### Calculated volume per atom, density and band gap of crystals that contain potassium

In this section we turn to 10 crystals that contain potassium, whose volume per atom, density and band gap were calculated with PBE using VASP and are set out in the table below.

| crystal | volume per atom (Å³) | density (g/cm³) | band gap (eV) |
|---|---|---|---|
| K4AsI (I4/mmm) | 45.7 | 2.17 | 0.00 |
| K2Ba3SrCa2 (R3m) | 58.6 | 2.33 | 0.00 |
| KZn4BiO3 (P-6m2) | 19.4 | 5.30 | 0.00 |
| KIn2MoF6 (Fm-3m) | 19.4 | 4.10 | 0.36 |
| K8SeO3 (Pm-3m) | 26.7 | 2.28 | 1.40 |
| KLaTe2 (R-3m) | 39.7 | 4.53 | 1.69 |
| KNaTe (half-Heusler) | 40.0 | 2.63 | 2.02 |
| KLiO (half-Heusler) | 16.8 | 2.05 | 2.32 |
| CsKGaAgF6 (F-43m) | 17.2 | 4.47 | 2.43 |
| K2Si2Pb2O7 (P-3) | 17.2 | 4.91 | 3.10 |

Of the crystals listed, KZn4BiO3 has the highest density, 5.30 g/cm³, and KLiO the lowest, at 2.05 g/cm³. If one sets the volume per atom against the density, no consistent pattern emerges for these crystals.

The relation used here is simple: density is mean atomic mass divided by volume per atom, and with mass in u and volume in Å³ the result becomes g/cm³ on multiplication by 1.6605. With respect to density, KLaTe2 and CsKGaAgF6 are almost alike, at 4.53 g/cm³ and 4.47 g/cm³, yet the volume per atom is 39.7 Å³ for the one and 17.2 Å³ for the other.